For 7 crystals of space group Amm2, the volume per atom and minimum optical phonon frequency given here were calculated with PET-OMAD-S, using UPET.

```
crystal      volume per atom (Å³)  min. optical phonon at Γ (cm⁻¹)
Al3B3PN5                     10.8                          -289.83
Al3B3AsN5                    11.4                          -259.64
Al3B3SbN5                    13.0                          -221.27
Nb2Ru3MoSi3                  14.2                            98.91
Si2Sn3C3                     17.6                           -93.30
SiGe7                        22.4                            57.45
Cs2HgGeCl6                   29.3                            34.55
```

The minimum optical phonon frequency is highest for Nb2Ru3MoSi3 and lowest for Al3B3PN5, with values of 98.91 cm⁻¹ and -289.83 cm⁻¹. In general, the minimum optical phonon frequency tends to be higher where the volume per atom is larger, though not in every case. For Cs2HgGeCl6 (volume per atom 29.3 Å³, minimum optical phonon frequency 34.55 cm⁻¹) and Nb2Ru3MoSi3 (volume per atom 14.2 Å³, minimum optical phonon frequency 98.91 cm⁻¹), the tendency fails: the larger volume per atom belongs to Cs2HgGeCl6, yet its minimum optical phonon frequency is lower. For the 3 crystals in the table that contain boron, the mean minimum optical phonon frequency comes to -256.91 cm⁻¹. The remaining crystals have a mean of 24.40 cm⁻¹. Moving one element down its group gives the series Al3B3PN5 -289.83 cm⁻¹, Al3B3AsN5 -259.64 cm⁻¹, Al3B3SbN5 -221.27 cm⁻¹, and along it the minimum optical phonon frequency grows with each step. When reading the phonon table, a negative frequency should be taken as an imaginary one. Its presence means that this form of the structure is not stable.